Crystals with the rock-salt structure, calculated longitudinal speed of sound, elastic constant C12, lattice parameter a and transverse speed of sound

Using CP2K with PBE+D3, we computed the longitudinal speed of sound, elastic constant C12, lattice parameter a and transverse speed of sound of 10 crystals with the rock-salt structure. The table gives the values.

```
crystal  longitudinal speed of sound (km/s)  C12 (GPa)  a (Å)  transverse speed of sound (km/s)
LiCl                                   5.62         20   5.09                              3.41
CdO                                    4.83         95   4.77                              2.36
CdS                                    4.76         52   5.46                              2.58
NaCl                                   4.57         10   5.68                              2.69
CdSe                                   4.07         41   5.69                              2.21
KCl                                    3.81          6   6.39                              2.19
AgCl                                   3.29         40   5.54                              1.24
AgBr                                   2.94         32   5.77                              1.20
RbCl                                   2.93          4   6.75                              1.66
AgI                                    2.82         27   6.11                              1.33
```

Crystals with a larger lattice parameter a mostly had a lower elastic constant C12, though not in every case. CdSe and LiCl went against the tendency. The lattice parameter a was larger for CdSe (5.69 Å) than for LiCl (5.09 Å), while the elastic constant C12 of CdSe (41 GPa) was higher than that of LiCl (20 GPa). Averaged over the 3 crystals that contain cadmium, the elastic constant C12 was 63 GPa. For the remaining crystals the mean was 20 GPa. The elastic constant C12 ranged from 4 GPa for RbCl to 95 GPa for CdO. In the series AgCl 40 GPa, AgBr 32 GPa, AgI 27 GPa, where one element moved down its group, the elastic constant C12 decreased at every step.